For 6 point defects in crystals that contain phosphorus, the change in volume per atom and distance to the site's neighbours were calculated with PBE using VASP, and the results are given below.

\begin{tabular}{lrrrr}
\hline
crystal & crystal structure & defect & change in volume (\%) & mean distance to neighbours (Å) \\
\hline
Al3GaP2N2 & Pm & Sb-doped, cell of 32 atoms & 2.401 & 2.545 \\
In2SbP & P-4m2 & 12.5\% Sn & 1.434 & 2.774 \\
Al3B2As3P2 & R3m & C-doped, cell of 30 atoms & -3.725 & 1.572 \\
LaRu2P2 & I4/mmm & Sr-doped, cell of 25 atoms & 0.666 & 3.339 \\
Ga2InBP4 & P3m1 & Sn-doped, cell of 32 atoms & 0.585 & 2.497 \\
AlGa2In3P6 & P3m1 & Si-doped, cell of 36 atoms & -0.090 & 2.335 \\
\hline
\end{tabular}

The distance to the site's neighbours ranges from 1.572 Å for C-doped Al3B2As3P2 to 3.339 Å for Sr-doped LaRu2P2. Crystals with a larger distance to the site's neighbours tend to have a larger change in volume per atom as well. One deviation is found for Sr-doped LaRu2P2 and Sb-doped Al3GaP2N2. The distance to the site's neighbours is 3.339 Å for Sr-doped LaRu2P2 and 2.545 Å for Sb-doped Al3GaP2N2, while the change in volume per atom is 0.666 % and 2.401 %, so the change in volume per atom of Sr-doped LaRu2P2 is smaller despite its larger distance to the site's neighbours. When the table is divided into the 3 crystals that contain aluminium and the rest, mean values of the distance to the site's neighbours of 2.151 Å and 2.870 Å are found.